The table below lists the formation energy and effective hole mass of 10 crystals of space group Pm, all calculated with PBEsol in VASP. Some of the crystals considered here exist only on paper, and calculations of this kind cannot tell whether all of them can be made.

```
crystal,formation energy (eV/atom),hole mass (mₑ)
BaSn2PbO6,-1.8915,1.24
SiGeSn2O8,-1.9445,1.51
Mg6TeSe3S2,-1.1934,0.53
MgSn3O4,-1.5544,0.91
Mg5Zn3Cd2Te10,-0.5894,0.33
Al3BiO6,-2.4407,1.18
Si3CN4,-0.5049,0.59
MgZnSn2Se4,-0.5598,0.48
ZnCdCu4Si2Se8,-0.3720,0.22
Al3InS4,-0.7390,0.62
```

The formation energy ranges from -2.4407 eV/atom for Al3BiO6 up to -0.3720 eV/atom for ZnCdCu4Si2Se8. The formation energy and the effective hole mass tend to move in opposite directions: where the formation energy is higher, the effective hole mass is mostly smaller.

This is not without exceptions. Si3CN4, whose formation energy of -0.5049 eV/atom is higher than that of Mg5Zn3Cd2Te10 (-0.5894 eV/atom), has an effective hole mass of 0.59 mₑ, which is larger than the 0.33 mₑ of Mg5Zn3Cd2Te10. Among the 4 crystals that contain oxygen, the formation energy averages -1.9578 eV/atom, whereas the others give a mean of -0.6598 eV/atom.